The entries in the table are the volume per atom and formation energy of 13 crystals of space group I4/mmm, computed with SevenNet-0 in SevenNet. Unlike the other columns, the mean atomic mass needs no calculation. It is fixed by the formula alone.

| crystal | mean atomic mass (u) | volume per atom (Å³) | formation energy (eV/atom) |
|---|---|---|---|
| Sr2Ti2As2OF2 | 52.76 | 18.303 | -2.399 |
| Sr2Ti2Sb2OF2 | 63.17 | 19.998 | -2.254 |
| Ba2PbO4 | 77.98 | 18.543 | -2.040 |
| La2Sb | 133.19 | 32.885 | -0.919 |
| Sc2BC2 | 24.95 | 11.895 | -0.650 |
| SrFe2As2 | 69.83 | 18.409 | -0.586 |
| Co2NiSi6 | 38.34 | 12.991 | -0.455 |
| ScAl2InAs4 | 64.18 | 20.698 | -0.445 |
| Li2PdH2 | 24.46 | 9.999 | -0.437 |
| Na2PdH2 | 30.88 | 14.628 | -0.299 |
| NaSn2 | 86.80 | 27.909 | -0.154 |
| In3Ag | 113.08 | 24.593 | 0.045 |
| CoRu8 | 96.39 | 13.701 | 0.058 |

The highest formation energy in the table belongs to CoRu8 (0.058 eV/atom), the lowest to Sr2Ti2As2OF2 (-2.399 eV/atom). No clear trend links the formation energy to the mean atomic mass among the entries listed. The 3 crystals that contain oxygen have a mean formation energy of -2.231 eV/atom, compared with -0.384 eV/atom for the rest.